## Electron affinity, band gap and ionisation energy of films that contain germanium, calculated values

The following table holds 12 films that contain germanium together with their electron affinity, band gap and ionisation energy, all calculated by me with PBE0@PBE in GPAW. I did not relax the structures again, as this had been done beforehand with PBE.

| crystal | crystal structure | film | electron affinity (eV) | band gap (eV) | ionisation energy (eV) |
|---|---|---|---|---|---|
| SiGe6(001) | C2/m | 9.2 Å, H-capped | 3.05 | 2.0 | 5.1 |
| GeSnN2(010) | Ima2 | 11.7 Å | 3.22 | 1.9 | 5.1 |
| SiGe(110) | zinc blende | 7.9 Å, H-capped | 2.73 | 2.6 | 5.3 |
| HfGeTe4(110) | Cmc2_1 | 7.7 Å | 3.83 | 1.6 | 5.5 |
| Ge5Te3SeS(010) | Cm | 4.1 Å | 3.43 | 2.1 | 5.5 |
| CsGeBr3(11-20) | R3m | 8.0 Å | 2.56 | 4.1 | 6.7 |
| Ge2SnN4(010) | P2_1/m | 6.4 Å | 4.94 | 2.2 | 7.2 |
| Ge3SO5(001) | – | 11 Å, S at the surface | 4.65 | 3.5 | 8.2 |
| SiGeN2O(100) | P2_1 | 4.8 Å | 3.41 | 4.8 | 8.2 |
| HfGeO4(001) | I4_1/a | 5.3 Å | 3.24 | 5.9 | 9.1 |
| GeO2(001) | Pbcn | 9.7 Å | 4.59 | 4.7 | 9.3 |
| Cs2GeF6(110) | Fm-3m | 6.5 Å | 1.23 | 9.0 | 10.2 |

In most cases, the crystal with the larger band gap also has the higher ionisation energy. One counterexample is SiGe6(001) compared with HfGeTe4(110). Its band gap is larger (2.0 eV versus 1.6 eV), while its ionisation energy is lower (5.1 eV versus 5.5 eV). I find the largest band gap for Cs2GeF6(110) (9.0 eV) and the smallest for HfGeTe4(110) (1.6 eV).